**Mean nearest-neighbour distance and surface energy across films that contain nitrogen, computed values**

Each of the 9 films that contain nitrogen in the table was calculated with r2SCAN in the unnamed code, and the columns give the mean nearest-neighbour distance and surface energy that came out.

| crystal | crystal structure | film | mean nearest-neighbour distance (Å) | surface energy (J/m²) |
|---|---|---|---|---|
| TaNb2N3(11-20) | P-6m2 | 7.3 Å | 2.1363 | 3.26 |
| HfTi3N4(010) | C2/m | 7.6 Å | 2.0244 | 2.97 |
| BaN2(010) | C2/c | 8.7 Å | 1.6968 | 0.67 |
| Ba3ZnN2O(110) | P4/mmm | 8.6 Å | 2.2665 | 0.43 |
| YAl2N3(100) | P2_1/m | 11.1 Å | 1.9477 | 2.89 |
| HfTiCN(11-20) | R3m | 6.3 Å | 2.0271 | 3.27 |
| NbW2CN2(100) | C2 | 6.1 Å | 2.0755 | 3.30 |
| Hf2CN4(10-11) | P-3m1 | 8.5 Å | 1.7067 | 1.01 |
| GaAgBrN(11-20) | R3m | 8.3 Å | 2.0916 | 0.37 |

The surface energy spans the range from 0.37 J/m² for GaAgBrN(11-20) to 3.30 J/m² for NbW2CN2(100). For this set of crystals there is no obvious connection between the surface energy and the mean nearest-neighbour distance.